Here we compare 14 crystals of space group I4mm that contain germanium by their elastic constant C33 and lattice parameter a. All values come from calculations with PBEsol in the unnamed code.

```
crystal	C33 (GPa)	a (Å)
VSiGe	345	3.18
MoSiGe	433	3.24
WSiGe	455	3.25
TiWGe	376	3.30
TaWGe	400	3.33
Ti3TaGe2	318	3.63
Ti3NbGe2	312	3.63
HfTi3Ge2	291	3.69
ZrTi3Ge2	283	3.71
SrNiGe3	143	4.33
SrRhGe3	152	4.43
SrPdGe3	125	4.46
BaPdSiGe2	135	4.50
BaAuSi2Ge	127	4.53
```

The elastic constant C33 ranges from 125 GPa for SrPdGe3 to 455 GPa for WSiGe. When we move to crystals whose elastic constant C33 is higher, the lattice parameter a mostly becomes smaller. The tendency does not hold for WSiGe and VSiGe. Although WSiGe has a higher elastic constant C33 (455 GPa against 345 GPa), its lattice parameter a is larger than that of VSiGe (3.25 Å against 3.18 Å). Crystals that contain strontium, 3 in this table, reach a mean elastic constant C33 of 140 GPa, while the others average 316 GPa.